For 10 crystals of space group P3m1, the table reports the formation energy and minimum direct gap, computed at the r2SCAN level in VASP 6.6.1.

| crystal | formation energy (eV/atom) | minimum direct gap (eV) |
|---|---|---|
| Ga2InBP4 | -0.198 | 0.355 |
| GaAgSe2 | -0.377 | 0.654 |
| AlGaInP3 | -0.513 | 1.508 |
| Zn4Hg2SeS5 | -0.673 | 0.373 |
| Ca2Mg4Bi3As | -0.786 | 1.032 |
| Zn3Cd3SeS5 | -0.838 | 1.682 |
| Zn8Se3S5 | -0.919 | 2.028 |
| Al2Ga3BN6 | -0.926 | 3.284 |
| MgZn7Se2S6 | -1.020 | 2.163 |
| YAlN2 | -1.459 | 2.937 |

Values of the minimum direct gap lie between 0.355 eV, for Ga2InBP4, and 3.284 eV, for Al2Ga3BN6. As a tendency, the formation energy is lower for crystals whose minimum direct gap is larger. GaAgSe2 and Zn4Hg2SeS5 run against the tendency: with a minimum direct gap of 0.654 eV against 0.373 eV, GaAgSe2 has the larger minimum direct gap, whereas its formation energy, -0.377 eV/atom against -0.673 eV/atom, is higher. For the 3 crystals that contain aluminium, the minimum direct gap averages 2.576 eV. The other crystals average 1.184 eV.